# Effective hole mass and minimum direct gap of crystals that contain scandium

The table lists the effective hole mass and minimum direct gap of 15 crystals that contain scandium, calculated with r2SCAN+rVV10 in VASP 6.6.1. The geometries had been relaxed with a different method, r2SCAN, prior to these calculations. The mean atomic mass required no calculation. It was determined from the formula of each crystal.

```
crystal             hole mass (mₑ)  minimum direct gap (eV)  mean atomic mass (u)
LaScAl2O6 (P-3m1)              1.7                    4.215                  33.4
La2ScAlO6 (P4/mmm)             0.8                    3.388                  44.6
YSc6InN8 (C2/m)                0.4                    0.778                  36.6
YSc2AlN4 (Cm)                  0.5                    1.714                  32.7
La2ScAl3O9 (P-3m1)             0.8                    2.614                  36.5
Sc3AlInN5 (Cm)                 0.5                    1.805                  34.7
ScTaSiGeO8 (I-4m2)             3.2                    4.588                  37.9
Sr2ScTaO6 (P4/mmm)             1.5                    1.846                  49.7
La2ScAlO6 (C2/m)               1.5                    4.548                  44.6
ScInO3 (R32)                   1.4                    3.707                  41.6
Sc5Al3N8 (R-3m)                0.4                    1.940                  26.1
YScN2 (Pmmn)                   0.4                    0.437                  40.5
ScInN2 (Pmmn)                  0.6                    2.387                  46.9
ScInN2 (P3m1)                  0.6                    1.141                  46.9
ScAlIn2N4 (I-4m2)              0.8                    1.657                  44.7
```

ScTaSiGeO8 had the largest minimum direct gap in the table (4.588 eV), and YScN2 had the smallest minimum direct gap (0.437 eV). A larger minimum direct gap generally went together with a larger effective hole mass.

Sc5Al3N8 and ScInN2 (P3m1) did not follow this tendency. Sc5Al3N8 had the larger minimum direct gap of the two (1.940 eV against 1.141 eV), but its effective hole mass of 0.4 mₑ was smaller than the 0.6 mₑ of ScInN2 (P3m1). The comparison of La2ScAlO6 (P4/mmm) with Sr2ScTaO6 gave another exception. La2ScAlO6 (P4/mmm) had the larger minimum direct gap, at 3.388 eV against 1.846 eV, and yet its effective hole mass was smaller, at 0.8 mₑ against 1.5 mₑ.